Computed values: minimum direct gap, electron affinity and ionisation energy of films that contain strontium

This table holds calculated minimum direct gap, electron affinity and ionisation energy for 8 films that contain strontium. The method was HSE06@PBE, run in GPAW 26.7.0. The structures were relaxed beforehand with r2SCAN.

```
crystal       crystal structure                     film  minimum direct gap (eV)  electron affinity (eV)  ionisation energy (eV)
SrCl2(100)                 Pnnm                    6.6 Å                      6.4                    2.07                     8.5
SrWO4(001)               I4_1/a                   11.8 Å                      6.2                    2.20                     8.4
SrSO3(010)               P2_1/m                   10.5 Å                      5.5                    1.29                     6.7
Sr2SeS(110)              P4/mmm                   12.4 Å                      3.4                    1.80                     5.2
SrCaTe2(110)             P4/mmm                   19.4 Å                      2.6                    2.39                     5.0
Sr3P4(010)                 Fdd2                    8.6 Å                      1.7                    1.83                     3.5
Sr3As4(010)                Fdd2                    8.9 Å                      1.4                    2.38                     3.6
SrSnTe2(001)                  –  13 Å, Sn at the surface                      1.1                    3.91                     5.0
```

Here ionisation energy and minimum direct gap mostly rise together. A higher ionisation energy usually comes with a larger minimum direct gap. SrSnTe2(001) is an exception. Its ionisation energy is higher than that of Sr3P4(010) (5.0 eV against 3.5 eV). Yet its minimum direct gap is smaller: 1.1 eV against 1.7 eV. The largest minimum direct gap belongs to SrCl2(100), with 6.4 eV. The smallest minimum direct gap belongs to SrSnTe2(001), with 1.1 eV.